**Computed band gap and effective electron mass for crystals that contain sulfur**

I've put the band gap and effective electron mass of 13 crystals that contain sulfur into the table below. The figures come from PBE+D3(BJ) calculations run in CP2K 2026.2. Just to be clear, the mean atomic masses are not computed results but are simply derived from the formulae.

| crystal | mean atomic mass (u) | band gap (eV) | electron mass (mₑ) |
|---|---|---|---|
| SrAl2B2S7 (R32) | 32 | 2.4 | 1.02 |
| ZnCdP2S6 (C2) | 43 | 1.9 | 0.28 |
| SI2O6 (C2/c) | 42 | 1.8 | 0.78 |
| AlCuS2 (I-42d) | 39 | 1.8 | 0.21 |
| AlAgS2 (P3m1) | 50 | 1.8 | 0.20 |
| Al4SeS3 (P-6m2) | 35 | 1.2 | 0.54 |
| GeSeS (Ima2) | 61 | 1.0 | 0.51 |
| ZnCdSeS (Pmm2) | 72 | 0.9 | 0.11 |
| Ga8Se7S (P3m1) | 71 | 0.7 | 0.12 |
| ZnCd2HgS4 (P3m1) | 77 | 0.6 | 0.09 |
| GaInSeS (P3m1) | 74 | 0.5 | 0.12 |
| AlGa3In4Se6S2 (P3m1) | 77 | 0.5 | 0.12 |
| Sn4Se3S5 (P3m1) | 73 | 0.5 | 0.30 |

The mean band gap is 0.8 eV for the 7 crystals that contain selenium and 1.7 eV for all the others. Broadly, the larger the band gap, the lower the mean atomic mass, though the rule is not strict. Take ZnCdP2S6 and Al4SeS3, which do not fit: the band gap of ZnCdP2S6 is larger (1.9 eV, against 1.2 eV for Al4SeS3), whilst its mean atomic mass is higher (43 u, against 35 u). Comparing ZnCd2HgS4 with Sn4Se3S5 turns up another exception. The band gap of ZnCd2HgS4 is larger at 0.6 eV, against 0.5 eV for Sn4Se3S5, whereas its mean atomic mass is higher, at 77 u against 73 u.